In the table, 10 point defects in crystals that contain nitrogen are listed together with their substitution energy and distance to the site's neighbours, obtained from LDA calculations performed in the unnamed code.

| crystal | crystal structure | defect | substitution energy (eV) | mean distance to neighbours (Å) |
|---|---|---|---|---|
| Sc3InN4 | Cmmm | Ge-doped, cell of 32 atoms | 6.571 | 2.4566 |
| Y2ScAlN4 | R-3m | C-doped, cell of 32 atoms | 4.233 | 2.2918 |
| InN | wurtzite | Hg-doped, cell of 36 atoms | 3.334 | 2.2422 |
| TaCr3CN3 | P3m1 | B-doped, cell of 32 atoms | 0.560 | 2.1570 |
| MoN | P6_3/mmc | W-doped, cell of 32 atoms | 0.175 | 2.1066 |
| Sc2InN3 | P-3m1 | Si-doped, +3% biaxial strain in the (0001) plane, cell of 24 atoms | 0.013 | 2.0587 |
| Hf3TaNb2N6 | P3m1 | Ti-doped, cell of 48 atoms | -0.017 | 2.1673 |
| Ta2NbN3 | R32 | Hf-doped, cell of 24 atoms | -0.364 | 2.2342 |
| CuC2S2N2 | – | Fe-doped, sheet, cell of 35 atoms | -1.647 | 1.8102 |
| Sc3In2N5 | R-3m | Al-doped, cell of 30 atoms | -2.590 | 2.1333 |

The substitution energies range from -2.590 eV for Al-doped Sc3In2N5 to 6.571 eV for Ge-doped Sc3InN4. A broad positive relation between distance to the site's neighbours and substitution energy is observed: a larger distance to the site's neighbours mostly goes with a higher substitution energy. Compare Hf-doped Ta2NbN3 and W-doped MoN: the distance to the site's neighbours is larger for Hf-doped Ta2NbN3 (2.2342 Å against 2.1066 Å), whereas the substitution energy of Hf-doped Ta2NbN3 is lower (-0.364 eV against 0.175 eV). This does not follow the tendency. Al-doped Sc3In2N5 and Si-doped Sc2InN3 likewise depart from the tendency. The distance to the site's neighbours of Al-doped Sc3In2N5 is larger (2.1333 Å versus 2.0587 Å), but its substitution energy of -2.590 eV is lower than the 0.013 eV obtained for Si-doped Sc2InN3. For Hg-doped InN and Hf-doped Ta2NbN3, the distances to the site's neighbours agree closely (2.2422 Å and 2.2342 Å), while the substitution energy is 3.334 eV for the first and -0.364 eV for the second.

The defects are neutral, and their energies refer to atoms exchanged with the pure elements.